For 18 crystals that contain tellurium, the formation energy and mean nearest-neighbour distance shown below come from calculations with PBEsol, run in GPAW.

| crystal | structure | formation energy (eV/atom) | mean nearest-neighbour distance (Å) |
|---|---|---|---|
| AuSbTe2 | P3m1 | 0.1523 | 2.768 |
| GaAg2BTe4 | I-4 | −0.0213 | 2.438 |
| Ge3PbTe4 | Pm-3m | −0.1035 | 3.029 |
| HgTe | P3_221 | −0.1276 | 2.744 |
| GaIn3Te4 | I-42m | −0.2560 | 2.877 |
| AlGaAg2Te4 | I-4 | −0.2645 | 2.659 |
| Ga2Te3 | Cc | −0.2825 | 2.607 |
| Al3GaTe3Se | Immm | −0.2846 | 2.768 |
| Cd3HgTe3S | Pm | −0.3416 | 2.663 |
| ZnCd5Te6 | P31m | −0.3784 | 2.727 |
| RuTeSe | Pmn2_1 | −0.4027 | 2.498 |
| Cd3Te2Se | P3m1 | −0.4270 | 2.714 |
| Zn4Te3Se | I-42m | −0.4593 | 2.522 |
| RbHfAgTe3 | P2_1/m | −0.7543 | 2.932 |
| Mg4Te3Se | P-6m2 | −0.9177 | 2.888 |
| CaMgTe2 | P3m1 | −1.0471 | 2.845 |
| Mg6TeSe5 | P31m | −1.1474 | 2.585 |
| Ca2MgTe3 | P-3m1 | −1.3589 | 3.056 |

As for formation energy and mean nearest-neighbour distance, the table gives no sign that one tracks the other. Ca2MgTe3 tops the list for mean nearest-neighbour distance with 3.056 Å, while GaAg2BTe4 comes last with 2.438 Å.